**Films that contain palladium, calculated mean nearest-neighbour distance and surface energy**

This entry records mean nearest-neighbour distance and surface energy for 15 films that contain palladium. None of the values are measured: each comes from an EAM calculation in LAMMPS 22 Jul 2025.

```
crystal	crystal structure	film	mean nearest-neighbour distance (Å)	surface energy (J/m²)
Ag3Pd(100)	Pnnm	7.5 Å	2.78	1.1
AuPd3(111)	Cu3Au type	6.8 Å	2.73	1.4
AgPd3(100)	I4/mmm	7.8 Å	2.73	1.4
AuPd2(001)	Cmcm	5.9 Å	2.72	1.4
AuPd(11-20)	WC type	8.4 Å	2.69	1.4
MgPd2Pt5(100)	I4/mmm	3.9 Å	2.64	1.8
Al2Pd(111)	antifluorite	17.2 Å	2.58	0.9
CuPd(110)	CsCl type	10.7 Å	2.58	1.6
NiPd(001)	Pmmn	16.2 Å	2.55	1.8
Fe2PdPt(100)	I4/mmm	3.8 Å	2.55	2.2
FeNiPd(010)	Imm2	7.0 Å	2.54	1.7
Cu3Pd2(10-11)	R-3m	7.0 Å	2.54	1.7
Fe3CoNiPd(010)	Amm2	5.5 Å	2.51	1.7
Co4Pd(010)	Immm	7.1 Å	2.51	2.0
Fe3Co3NiPd2(10-10)	P31m	15.4 Å	2.50	1.9
```

Of the crystals listed, Ag3Pd(100) has the largest mean nearest-neighbour distance, at 2.78 Å, whilst Fe3Co3NiPd2(10-10) has the smallest, at 2.50 Å. Taken across the table, the crystals with the higher surface energy mostly show the smaller mean nearest-neighbour distance. Fe2PdPt(100) goes against this: its surface energy is higher than that of Fe3CoNiPd(010) (2.2 J/m² against 1.7 J/m²), yet its mean nearest-neighbour distance is larger (2.55 Å against 2.51 Å). Another pair that goes against the trend is AuPd3(111) and Al2Pd(111). The surface energy of AuPd3(111) is higher (1.4 J/m² vs 0.9 J/m²), but its mean nearest-neighbour distance of 2.73 Å is larger than the 2.58 Å of Al2Pd(111).